Crystals of three elements: Debye temperature, formation energy and maximum zone-centre phonon frequency without LO shift

Here we look at 18 crystals of three elements. For each of them the table gives the Debye temperature, formation energy and maximum zone-centre phonon frequency without LO shift, calculated with PET-OMAD-S in UPET.

| crystal | structure | elastic Debye temperature (K) | formation energy (eV/atom) | max. phonon at Γ, no LO shift (cm⁻¹) |
|---|---|---|---|---|
| Mg4GaSb | R-3m | 331 | -0.24 | 258.07 |
| Ti2Nb4C3 | P-3m1 | 430 | -0.61 | 642.62 |
| TaNb2N3 | R32 | 639 | -1.36 | 545.90 |
| AlAgTe2 | I-42d | 187 | -0.28 | 309.70 |
| Cd2SeS | P-4m2 | 190 | -0.59 | 248.45 |
| ZrWN | P4/nmm | 298 | -0.32 | 460.04 |
| Al6Cu2Rh | P2/m | 452 | -0.27 | 382.46 |
| TiTa2W3 | P2/m | 242 | -0.03 | 233.86 |
| AlAuTe2 | R-3m | 199 | -0.14 | 222.54 |
| HfInCu2 | Heusler | 278 | -0.20 | 171.37 |
| AlGa5N6 | Cm | 632 | -0.76 | 712.80 |
| LiBeSb | P4/nmm | 285 | -0.25 | 488.53 |
| V2WN3 | P-62c | 750 | -1.15 | 694.66 |
| LuTlCu2 | Heusler | 206 | -0.14 | 147.46 |
| TaMoC2 | Imm2 | 586 | -0.30 | 611.82 |
| Hf5SiN8 | F-43m | 470 | -1.59 | 828.31 |
| Sc3InN4 | I4/mmm | 717 | -1.49 | 523.41 |
| Cu2AgIr | P3m1 | 309 | 0.17 | 244.62 |

Of all the crystals listed, V2WN3 has the highest Debye temperature, at 750 K. The lowest Debye temperature belongs to AlAgTe2, at 187 K. Crystals with a higher maximum zone-centre phonon frequency without LO shift tend to have a higher Debye temperature as well. AlAgTe2 and HfInCu2 are one example that goes against this tendency. AlAgTe2 has the higher maximum zone-centre phonon frequency without LO shift (309.70 cm⁻¹ against 171.37 cm⁻¹), but its Debye temperature is lower: 187 K against 278 K. If we take the 6 crystals that contain nitrogen, their mean Debye temperature is 584 K. For the remaining crystals it is 308 K.